Below are 10 crystals of space group I-42d. Their formation energy, lattice parameter a and band gap were calculated using rev-vdW-DF2 as implemented in CP2K.

```
crystal  formation energy (eV/atom)  a (Å)  band gap (eV)
LiGaS2                        −1.15   5.58            2.8
LiBS2                         −0.93   5.37            2.4
InAuTe2                       −0.22   6.51            0.0
AuBS2                         −0.17   5.34            1.3
GaAuTe2                       −0.23   6.34            0.0
LiAlS2                        −1.45   5.56            3.6
ZnSnAs2                       −0.14   5.95            0.0
GaCuS2                        −0.68   5.36            0.4
GaAuS2                        −0.43   5.67            0.0
LiGaSe2                       −0.90   5.87            1.9
```

Crystals with a larger band gap tend to have a lower formation energy. The tendency does not hold for AuBS2 against GaAuS2: the band gap is larger for AuBS2 (1.3 eV against 0.0 eV), whereas its formation energy is higher (−0.17 eV/atom against −0.43 eV/atom).